Calculated maximum shift of a host atom, defect formation energy and outward shift of the neighbours of point defects in crystals that contain antimony

This table collects the maximum shift of a host atom, defect formation energy and outward shift of the neighbours of 14 point defects in crystals that contain antimony. The values come from PBE+D3(BJ) calculations carried out in VASP 6.6.1.

| crystal | crystal structure | defect | max. shift of a host atom (Å) | defect formation energy (eV) | mean outward shift of neighbours (Å) |
|---|---|---|---|---|---|
| BiSb3Te5Se | R3m | Se-on-Te antisite (site 2 of 5), cell of 30 atoms | 0.07 | -0.2 | -0.065 |
| BiSb3Te6 | Cm | Bi-on-Te antisite (site 2 of 6), cell of 30 atoms | 0.08 | 0.6 | -0.040 |
| BiSbTe2S | R3m | Sb-on-Bi antisite, cell of 35 atoms | 0.08 | 0.3 | -0.049 |
| Bi2Sb2Te3Se3 | Pm | Te-on-Se antisite (next to 1 Bi and 2 Sb), cell of 30 atoms | 0.09 | 0.3 | 0.070 |
| BiSbTe3 | R-3m | Te-on-Sb antisite, cell of 30 atoms | 0.11 | 0.8 | 0.026 |
| BiSb3Te4Se2 | R3m | Bi-on-Se antisite (6-fold site), cell of 30 atoms | 0.13 | 1.5 | 0.081 |
| Sb2TeSe2 | R3m | Sb-on-Se antisite (6-fold site), +3% biaxial strain in the (0001) plane, cell of 35 atoms | 0.14 | 1.2 | 0.030 |
| Sb2Se3 | R-3m | Se vacancy (3-fold site), cell of 34 atoms | 0.16 | 1.2 | -0.136 |
| Sb2Te2Se | R3m | Te vacancy (3-fold site), cell of 34 atoms | 0.18 | 1.6 | -0.135 |
| Sb4Te3Se3 | Cm | Te-on-Sb antisite (site 2 of 4), cell of 30 atoms | 0.18 | 1.0 | 0.035 |
| BiSb3Te5S | Cm | Te vacancy (site 3 of 5), cell of 29 atoms | 0.25 | 1.4 | -0.232 |
| Sb4Te5Se | R-3m | Te vacancy (site 1 of 3), cell of 29 atoms | 0.26 | 1.7 | -0.162 |
| InSb3S6 | R3m | S-on-Sb antisite (site 2 of 3), cell of 30 atoms | 0.29 | 1.5 | -0.027 |
| InSb3Se6 | R3m | Se vacancy (site 6 of 6), cell of 29 atoms | 0.37 | 1.8 | -0.084 |

The highest defect formation energy in the table belongs to the Se vacancy in InSb3Se6 (1.8 eV), the lowest to the Se-on-Te antisite in BiSb3Te5Se (-0.2 eV). A higher defect formation energy generally goes with a larger maximum shift of a host atom. The trend does not hold for the Bi-on-Se antisite in BiSb3Te4Se2 against the Te-on-Sb antisite in Sb4Te3Se3. Although the Bi-on-Se antisite in BiSb3Te4Se2 has a higher defect formation energy, 1.5 eV compared with 1.0 eV, its maximum shift of a host atom of 0.13 Å is smaller than the 0.18 Å of the Te-on-Sb antisite in Sb4Te3Se3.

The energies refer to neutral defects, with the pure elements as the source and sink of atoms.